A comparison of layer spacing, ionisation energy and interlayer binding energy in sheets that contain selenium

For this report, 6 sheets that contain selenium were studied. Their layer spacing, ionisation energy and interlayer binding energy, as calculated with r2SCAN+D3(BJ) in GPAW, are shown in the table.

```
crystal                      form  layer spacing (Å)  ionisation energy (eV)  binding energy of the two layers (J/m²)
Bi2TeSe2  turned 180°, Se over Te              10.07                   5.821                                    0.304
HfTeSe       parallel, Se over Hf               6.67                   4.931                                    0.286
GeSe2        parallel, Se over Se               6.75                   5.873                                    0.193
SnSe2     turned 180°, Se over Se               7.03                   6.308                                    0.167
GaSe      turned 180°, Se over Se               8.71                   5.867                                    0.162
Al2SeS        parallel, Se over S               8.66                   6.078                                    0.157
```

Among these crystals, the ionisation energy is highest for SnSe2 (6.308 eV) and lowest for HfTeSe (4.931 eV). As a rough trend, the interlayer binding energy is lower for crystals whose ionisation energy is higher. Bi2TeSe2 and HfTeSe go against this tendency. Bi2TeSe2 has the higher ionisation energy of the two (5.821 eV against 4.931 eV), but its interlayer binding energy (0.304 J/m²) is higher than that of HfTeSe (0.286 J/m²).